For 13 sheets that contain selenium, we calculated the ionisation energy, minimum direct gap and electron affinity using r2SCAN+rVV10 as implemented in VASP, and the results are collected here. The crystal structures were relaxed beforehand with PBE+D3(BJ).

| crystal | form | ionisation energy (eV) | minimum direct gap (eV) | electron affinity (eV) |
|---|---|---|---|---|
| Ta2Se5 | 2 layers | 6.37 | 1.03 | 5.5 |
| HfSn3Se8 | 3 layers | 6.30 | 0.62 | 5.8 |
| TiSn3Se8 | 2 layers | 6.28 | 0.40 | 5.9 |
| GeSn2Se6 | 2 layers | 6.09 | 0.49 | 5.6 |
| Al2SeS | 2 layers | 6.05 | 2.87 | 4.1 |
| Bi2Se3 | turned 180°, Se over Se | 5.96 | 1.06 | 5.0 |
| GeAsSe | 2 layers | 5.87 | 2.05 | 3.9 |
| ZrHf3Se8 | single layer | 5.83 | 0.77 | 5.1 |
| Bi2Se2S | parallel, Se over S | 5.82 | 0.75 | 5.1 |
| Bi2Sb2Te5Se | single layer | 5.32 | 1.17 | 4.4 |
| MoSe2 | turned 180°, Se over a hollow | 5.30 | 1.63 | 4.0 |
| GaSbTeSe2 | 2 layers | 5.21 | 0.81 | 4.8 |
| WSe2 | 2 layers | 5.17 | 1.74 | 3.8 |

The minimum direct gap is largest for Al2SeS (2.87 eV) and smallest for TiSn3Se8 (0.40 eV). The minimum direct gap and the electron affinity broadly move in opposite directions: where the minimum direct gap is larger, the electron affinity is mostly smaller. Compare Al2SeS and WSe2: the minimum direct gap is larger for Al2SeS (2.87 eV against 1.74 eV), while the electron affinity of Al2SeS is larger (4.1 eV against 3.8 eV). For the 3 crystals that contain tin, the minimum direct gap averages 0.50 eV. The other crystals average 1.39 eV.